The table contains 8 crystals of space group I4/mmm. For each crystal it shows the Fermi velocity, density of states near the Fermi level, density and volume per atom, calculated with rev-vdW-DF2 in Quantum ESPRESSO.

\begin{tabular}{lrrrr}
\hline
crystal & mean Fermi velocity (×10⁵ m/s) & DOS within 0.2 eV of the Fermi level (states/eV per atom) & density (g/cm³) & volume per atom (Å³) \\
\hline
Br & 12.187 & 0.451 & 4.61 & 28.781 \\
Cd & 14.036 & 0.312 & 8.29 & 22.520 \\
YC2 & 9.323 & 0.254 & 4.56 & 13.710 \\
Sn & 14.814 & 0.537 & 7.11 & 27.731 \\
WGe2 & 4.669 & 0.305 & 12.00 & 15.180 \\
Cl & 11.210 & 0.447 & 2.59 & 22.703 \\
In & 14.310 & 0.454 & 7.05 & 27.046 \\
AuCl & 6.215 & 0.326 & 9.01 & 21.424 \\
\hline
\end{tabular}

Crystals with a larger volume per atom mostly have a higher density of states near the Fermi level as well. This is a tendency, not a strict rule. Br and Sn do not follow this tendency. Br has the larger volume per atom (28.781 Å³ against 27.731 Å³), but its density of states near the Fermi level is lower (0.451 states/eV per atom against 0.537 states/eV per atom).

Among these crystals, the volume per atom ranges from 13.710 Å³ for YC2 to 28.781 Å³ for Br. Cd and Cl have nearly the same volume per atom (22.520 Å³ and 22.703 Å³), but clearly different densities of states near the Fermi level (0.312 states/eV per atom and 0.447 states/eV per atom).